### Surface energy and mean nearest-neighbour distance of films with (001) faces that contain silicon

Below are 11 films with (001) faces that contain silicon with their surface energy and mean nearest-neighbour distance. I computed every value in MACE 0.3.16 at the MACE-MPA-0 level.

```
crystal	crystal structure	film	surface energy (J/m²)	mean nearest-neighbour distance (Å)
Ta2NbSi6(001)	C222	19.8 Å	1.9	2.595
CePtSi2(001)	Cmcm	4.2 Å	1.1	2.562
MoSiGe(001)	Cmcm	4.6 Å	1.5	2.546
Ru2Si(001)	Pnma	14.8 Å	2.4	2.438
NiPdSi2(001)	P2_1	9.3 Å	0.9	2.407
CoIrSi2(001)	P2_1	9.2 Å	1.7	2.371
TiCoSi(001)	Pnma	10.3 Å	2.8	2.366
CoNi4Si10(001)	C2/m	8.1 Å	1.4	2.318
SiGeO4(001)	P-42_1m	16.8 Å	2.4	1.812
Al4SiO8(001)	C2/m	22.1 Å	1.5	1.781
NaScSi2O6(001)	C2/c	10.3 Å	1.2	1.722
```

In this table I see no clear relation between the surface energy and the mean nearest-neighbour distance. The mean nearest-neighbour distance ranges from 1.722 Å for NaScSi2O6(001) up to 2.595 Å for Ta2NbSi6(001).